## Calculated electron affinity and ionisation energy for sheets that contain sulfur

I ran PBE0@PBE calculations in GPAW 26.7.0 for 11 sheets that contain sulfur, and the table gives the resulting electron affinity and ionisation energy. The crystal structures had been relaxed with PBE+D3(BJ) before these calculations.

```
crystal	form	electron affinity (eV)	ionisation energy (eV)
MoSeS	2 layers	3.06	5.13
NbS2Cl2	2 layers	3.14	6.27
WS2	4 layers	3.46	5.65
MoS2	2 layers	3.56	6.00
SbAsTe2S	single layer	3.59	5.33
GaInSeS	single layer	3.85	6.75
GaInS2	4 layers	3.85	6.51
BiSbTe2S	2 layers	4.05	5.29
InS	turned 180°, S over a hollow	4.16	6.86
PtSnS4	single layer	4.33	7.08
SnSeS	single layer	4.67	7.01
```

There was a general tendency for a higher ionisation energy to go with a larger electron affinity. NbS2Cl2 and BiSbTe2S did not fit this. The ionisation energy of NbS2Cl2 was higher (6.27 eV against 5.29 eV), but its electron affinity was smaller, 3.14 eV against 4.05 eV. In terms of electron affinity, SnSeS was at the top with 4.67 eV and MoSeS at the bottom with 3.06 eV.